**Substitution energy and change in volume per atom across a set of cadmium-doped crystals that contain antimony**

Here are the substitution energy and change in volume per atom I got for 12 cadmium-doped crystals that contain antimony. All values were calculated in UPET with PET-MAD-S 1.6.

| crystal | crystal structure | defect | substitution energy (eV) | change in volume (%) |
|---|---|---|---|---|
| Ag3SbSe3 | R3c | Cd-doped, cell of 28 atoms | −0.20 | 0.3 |
| Ga4SbAs2N | Pmm2 | Cd-doped, cell of 32 atoms | −0.18 | 1.1 |
| SrAg4BiSb | R3m | Cd-doped, cell of 28 atoms | 0.04 | 0.8 |
| AlInSbP | P3m1 | Cd-doped, cell of 36 atoms | 0.18 | −0.7 |
| ScGaInSb3 | I4mm | Cd-doped, cell of 30 atoms | 0.27 | −0.3 |
| InAlSb2 | R3m | Cd-doped, cell of 28 atoms | 0.32 | 0.9 |
| AlGaInSb3 | P3m1 | Cd-doped, +1% biaxial strain in the (0001) plane, cell of 24 atoms | 0.43 | −0.2 |
| GaAlSb2 | R3m | Cd-doped, cell of 28 atoms | 0.45 | 1.1 |
| In7Sb3As4 | C2 | Cd-doped, cell of 28 atoms | 0.60 | −0.4 |
| In3SbAs2 | Cm | Cd-doped, cell of 24 atoms | 0.64 | −0.5 |
| AlGa2SbAs2 | P3m1 | Cd-doped, cell of 24 atoms | 0.81 | 1.4 |
| Hf6NiSb2 | P-62m | Cd-doped, cell of 27 atoms | 2.03 | 0.0 |

There was no clear trend between the change in volume per atom and the substitution energy in this set. The defects were neutral, and their energies were for atoms exchanged with the pure elements.